### Calculated lattice parameter c, elastic constant C11 and minimum optical phonon frequency of crystals with the wurtzite structure

Calculations with tblite 0.8.0 at the GFN1-xTB level have now been completed for 8 crystals with the wurtzite structure, and the table gives their lattice parameter c, elastic constant C11 and minimum optical phonon frequency.

| crystal | c (Å) | C11 (GPa) | min. optical phonon at Γ (cm⁻¹) |
|---|---|---|---|
| BN | 4.21 | 905 | 456 |
| BP | 5.34 | 361 | 192 |
| BAs | 5.50 | 349 | 128 |
| SiGe | 6.65 | 133 | 62 |
| AlP | 6.44 | 122 | 94 |
| GeSn | 7.08 | 99 | 28 |
| CuI | 7.20 | 78 | 44 |
| CuCl | 6.40 | 75 | 51 |

Among these crystals, BN has the highest minimum optical phonon frequency (456 cm⁻¹) and GeSn the lowest (28 cm⁻¹). With some exceptions, the crystals whose lattice parameter c is larger show a lower minimum optical phonon frequency. Against this trend, SiGe has a larger lattice parameter c than CuCl (6.65 Å and 6.40 Å), but its minimum optical phonon frequency of 62 cm⁻¹ is higher than the 51 cm⁻¹ of CuCl. Along BN 456 cm⁻¹, BP 192 cm⁻¹, BAs 128 cm⁻¹, one element is replaced by the next one down its group, and the minimum optical phonon frequency goes down at each step.